Here are maximum shift of a host atom and outward shift of the neighbours for 8 point defects in crystals that contain scandium. The calculations used r2SCAN and were carried out in the unnamed plane-wave code.

| crystal | crystal structure | defect | max. shift of a host atom (Å) | mean outward shift of neighbours (Å) |
|---|---|---|---|---|
| Sc3In2N5 | Immm | Sc-on-In antisite, cell of 30 atoms | 0.06 | -0.04 |
| Sc3S2 | R-3m | S vacancy, cell of 34 atoms | 0.08 | -0.03 |
| YScInN3 | P3m1 | Y-on-Sc antisite, cell of 24 atoms | 0.07 | 0.06 |
| YSc2InN4 | R3m | N vacancy (next to 3 Sc and 3 Y), cell of 31 atoms | 0.08 | 0.06 |
| ScAlN2 | Cm | Sc vacancy (site 3 of 3), cell of 35 atoms | 0.14 | 0.11 |
| ScHf6N8 | Fm-3m | Hf vacancy, cell of 29 atoms | 0.15 | 0.12 |
| Y3Sc4N7 | C2/m | Y vacancy (site 2 of 2), cell of 41 atoms | 0.18 | 0.16 |
| ScGaCu2O4 | P-3m1 | Ga vacancy, cell of 31 atoms | 0.23 | 0.19 |

Where the maximum shift of a host atom is larger, the outward shift of the neighbours is usually larger too. The S vacancy in Sc3S2 and the Y-on-Sc antisite in YScInN3 are one exception to this. The maximum shift of a host atom of the S vacancy in Sc3S2 is larger (0.08 Å against 0.07 Å). Its outward shift of the neighbours is smaller (-0.03 Å against 0.06 Å). The outward shift of the neighbours ranges from -0.04 Å for the Sc-on-In antisite in Sc3In2N5 to 0.19 Å for the Ga vacancy in ScGaCu2O4.